Using VASP 6.6.1 and PBEsol, we determined the mean nearest-neighbour distance, surface energy and ionisation energy of 11 films that contain copper. The table summarizes these results.

| crystal | crystal structure | film | mean nearest-neighbour distance (Å) | surface energy (J/m²) | ionisation energy (eV) |
|---|---|---|---|---|---|
| KCuS2(100) | Cmcm | 13.5 Å | 2.414 | 0.2 | 4.7 |
| Cu2GeSe3(100) | Imm2 | 4.0 Å | 2.317 | 0.4 | 4.8 |
| TlCuSe2(110) | I-42d | 6.2 Å | 2.400 | 0.4 | 5.0 |
| InCuSe2(110) | I-42d | 8.1 Å | 2.403 | 0.4 | 5.1 |
| CuAgS(010) | Cmcm | 13.4 Å | 2.265 | 0.4 | 4.8 |
| Cu2SiO4(101) | I-42m | 3.9 Å | 1.691 | 0.6 | 7.2 |
| CdCu2GeSe4(100) | I-42m | 14.3 Å | 2.372 | 0.7 | 5.6 |
| LaCuSeO(100) | P4/nmm | 8.0 Å | 2.322 | 0.8 | 3.7 |
| LaCuSO(100) | P4/nmm | 5.9 Å | 2.249 | 0.9 | 3.6 |
| ScIn2Cu3O6(010) | C2/m | 9.8 Å | 1.889 | 0.9 | 4.5 |
| GaCu2BS4(100) | I-4 | 12.7 Å | 2.030 | 1.1 | 5.5 |

The mean nearest-neighbour distance tended to fall as the surface energy rose. The tendency did not hold for CdCu2GeSe4(100) compared with CuAgS(010): with a higher surface energy (0.7 J/m² against 0.4 J/m²), CdCu2GeSe4(100) had a larger mean nearest-neighbour distance, 2.372 Å against 2.265 Å.